### Minimum direct gaps of crystals with the wurtzite structure

The table lists the minimum direct gaps of 13 crystals with the wurtzite structure, calculated with HSE06@PBE in GPAW 26.7.0. The crystal structures had been relaxed with LDA beforehand. The mean atomic mass is not a calculated result. It follows from the formula.

```
crystal  minimum direct gap (eV)  mean atomic mass (u)
BN                         10.07                 12.41
SiC                         5.13                 20.05
AlN                         5.72                 20.49
BP                          3.60                 20.89
AlP                         3.29                 28.98
ZnO                         2.68                 40.69
GaN                         3.40                 41.87
GaP                         2.24                 50.35
CdS                         2.19                 72.23
GaAs                        1.39                 72.32
AlSb                        1.64                 74.37
CdSe                        1.53                 95.69
ZnTe                        2.42                 96.49
```

Highest value of minimum direct gap: BN, 10.07 eV. Lowest value: GaAs, 1.39 eV. In most cases, a crystal whose minimum direct gap is larger has a lower mean atomic mass. ZnTe and GaAs run against this tendency. ZnTe has the larger minimum direct gap, 2.42 eV against 1.39 eV, but its mean atomic mass, 96.49 u, is higher than the 72.32 u of GaAs.